Computed band gap and effective electron mass for a set of crystals that contain hafnium

We calculate the band gap and effective electron mass of 8 crystals that contain hafnium with PBEsol, using CP2K 2026.2, and collect the results in the table below. A separate r2SCAN relaxation fixed the crystal structures before this step.

\begin{tabular}{lrr}
\hline
crystal & band gap (eV) & electron mass (mₑ) \\
\hline
SrHfAl2O6 (R32) & 3.8 & 0.639 \\
HfZnO3 (R-3) & 3.8 & 0.392 \\
HfWO5 (C2) & 2.5 & 2.164 \\
Ba4Zr2HfTiO12 (I4mm) & 2.6 & 0.586 \\
ZrHf3O8 (P2/m) & 3.7 & 0.899 \\
HfGeO4 (P6\_3mc) & 4.6 & 0.733 \\
Zr3HfO8 (C222) & 4.0 & 0.604 \\
ZrHfGe2O8 (I-4) & 4.0 & 0.850 \\
\hline
\end{tabular}

The effective electron mass is largest for HfWO5, at 2.164 mₑ, and smallest for HfZnO3, at 0.392 mₑ. In this table the effective electron mass does not follow the band gap in any clear way.

Expect the band gaps here to be smaller than measured values, as is usual for PBEsol.